This table collects calculated Fermi velocity and density of states near the Fermi level for 6 crystals of space group R-3m that contain molybdenum. The method throughout is SCAN, and the program is VASP. Before these calculations, the structures had been relaxed with another method, PBE. Unlike the other columns, the mean atomic mass was not calculated but simply taken from the formula.

| crystal | mean atomic mass (u) | mean Fermi velocity (×10⁵ m/s) | DOS within 0.2 eV of the Fermi level (states/eV per atom) |
|---|---|---|---|
| WMo | 140 | 6.95 | 0.7 |
| RuMo | 99 | 5.62 | 1.0 |
| NbMo | 94 | 6.16 | 0.8 |
| TaMoC2 | 75 | 5.91 | 0.4 |
| TaMo | 138 | 5.98 | 0.9 |
| ZrMoC2 | 53 | 5.26 | 0.3 |

Broadly, the mean atomic mass follows the Fermi velocity: a higher Fermi velocity mostly goes with a higher mean atomic mass. NbMo and RuMo show an exception. The Fermi velocity is higher for NbMo (6.16 ×10⁵ m/s, against 5.62 ×10⁵ m/s for RuMo), yet the mean atomic mass of NbMo is lower: 94 u against 99 u.